Here we look at 10 crystals of space group R-3m. For each one, the table gives the lattice parameter a, elastic constant C13, Young's modulus and elastic constant C33, calculated with PBEsol+D3 using SIESTA.

| crystal | a (Å) | C13 (GPa) | Young's modulus (GPa) | C33 (GPa) |
|---|---|---|---|---|
| P2Te2Se | 3.817 | 29.36 | 83 | 61 |
| Ca2AsBr | 4.243 | 26.56 | 62 | 56 |
| NaAgBr2 | 4.104 | 29.55 | 34 | 45 |
| LiInO2 | 3.172 | 44.06 | 140 | 140 |
| Ca2AsCl | 4.209 | 25.80 | 60 | 50 |
| SrMgSe2 | 4.107 | 36.63 | 83 | 99 |
| MgGeN2 | 2.969 | 47.11 | 374 | 431 |
| As2Te2Se | 3.981 | 38.01 | 83 | 67 |
| AlAgO2 | 2.866 | 67.34 | 128 | 522 |
| LiInS2 | 3.720 | 28.27 | 102 | 88 |

In this table, a higher Young's modulus mostly comes with a higher elastic constant C33. We should read this as a tendency, since not every pair of crystals follows it. We can see an exception when we compare LiInO2 with AlAgO2. LiInO2 has the higher Young's modulus (140 GPa against 128 GPa), and yet its elastic constant C33 of 140 GPa is lower than the 522 GPa of AlAgO2. The Young's modulus spans a range from 34 GPa for NaAgBr2 up to 374 GPa for MgGeN2. These are the lowest and highest values in the table.